### Density and mean nearest-neighbour distance across a set of crystals that contain oxygen

Using UPET with PET-OMAD-S, the density and mean nearest-neighbour distance were calculated for 15 crystals that contain oxygen, and the results are collected in the table below. Unlike the other columns, the mean atomic mass was not calculated in the runs but simply worked out from the formula.

\begin{tabular}{lrrr}
\hline
crystal & density (g/cm³) & mean atomic mass (u) & mean nearest-neighbour distance (Å) \\
\hline
CdHgW2O8 (P2) & 8.766 & 67.39 & 1.91 \\
La3Mo2N3O4 (I-4m2) & 7.340 & 59.55 & 2.13 \\
CaHfO2F2 (R3m) & 6.638 & 48.09 & 2.14 \\
ZrHfO4 (C2/m) & 6.609 & 55.62 & 2.05 \\
SiSn3O8 (Cmmm) & 6.449 & 42.68 & 1.91 \\
Ta2MoO8 (Cmmm) & 6.435 & 53.26 & 1.92 \\
BaO (rock salt) & 6.087 & 76.66 & 2.76 \\
La2ScAlO6 (P4/mmm) & 6.087 & 44.58 & 2.08 \\
K2TaVO6 (Fm-3m) & 5.775 & 40.61 & 2.07 \\
KYNiO3 (Imm2) & 5.122 & 39.12 & 2.03 \\
TiSi2GeO8 (P-1) & 4.775 & 25.39 & 1.79 \\
Ca3V2O7 (I4/mmm) & 4.137 & 27.84 & 2.00 \\
Ca2Nb2O7 (C2/m) & 3.601 & 34.36 & 1.94 \\
SiO2 (C2/c) & 2.190 & 20.03 & 1.62 \\
SO2 (P4\_32\_12) & 1.694 & 21.35 & 1.46 \\
\hline
\end{tabular}

Crystals with a higher density mostly have a higher mean atomic mass as well, although this is a tendency and not a strict rule. An exception is CaHfO2F2: its density is higher than that of BaO (6.638 g/cm³ against 6.087 g/cm³), yet its mean atomic mass is lower (48.09 u against 76.66 u). It may seem surprising that BaO is less dense than CaHfO2F2 while having the heavier atoms. The explanation is the volume per atom, which is 20.91 Å³ for BaO and 12.03 Å³ for CaHfO2F2. Density is the mean atomic mass divided by this volume, and the larger volume outweighs the higher mass.